# Results for crystals of space group P-6m2 that contain carbon: volume per atom and density of states near the Fermi level

For 20 crystals of space group P-6m2 that contain carbon, the volume per atom and density of states near the Fermi level were computed with VASP 6.6.1 using PBEsol. The values are collected in the table below.

| crystal | volume per atom (Å³) | DOS within 0.2 eV of the Fermi level (states/eV per atom) |
|---|---|---|
| ScVInC | 15.0 | 0.5 |
| Na2GaBC2 | 12.4 | 0.1 |
| Cr4AlGaC2 | 10.8 | 0.8 |
| GaAu2BC2 | 12.7 | 0.3 |
| Ta2WCN2 | 10.6 | 0.3 |
| Ca3TaAs2C | 22.2 | 0.6 |
| Zn3Ge3B2C2 | 12.8 | 0.2 |
| AlGaMo4C2 | 13.0 | 0.5 |
| GaHg2BC2 | 15.2 | 0.4 |
| Hg3Ge3B2C2 | 16.2 | 0.3 |
| Cr4GaInC2 | 11.5 | 0.9 |
| Na4SrCO | 20.7 | 0.3 |
| HfAlC2 | 13.1 | 0.6 |
| Ta2Mo3C5 | 10.6 | 0.4 |
| Sc2CO | 13.8 | 0.1 |
| MgTaInC | 16.2 | 0.5 |
| Ti4AlBiC2 | 14.6 | 0.4 |
| CrMoCN | 9.0 | 0.4 |
| InTl3C3 | 19.4 | 0.2 |
| Mn4AlInC2 | 11.4 | 0.7 |

Ordering the crystals by volume per atom does not bring any clear order into their values of density of states near the Fermi level. Between Cr4AlGaC2 and Ta2WCN2, the volume per atom hardly differs (10.8 Å³ compared with 10.6 Å³), while the density of states near the Fermi level differs markedly (0.8 states/eV per atom compared with 0.3 states/eV per atom). Within this set, Ca3TaAs2C shows the largest volume per atom and CrMoCN the smallest. A mean volume per atom of 10.4 Å³ holds for the 3 crystals that contain chromium, and one of 14.7 Å³ for all other entries.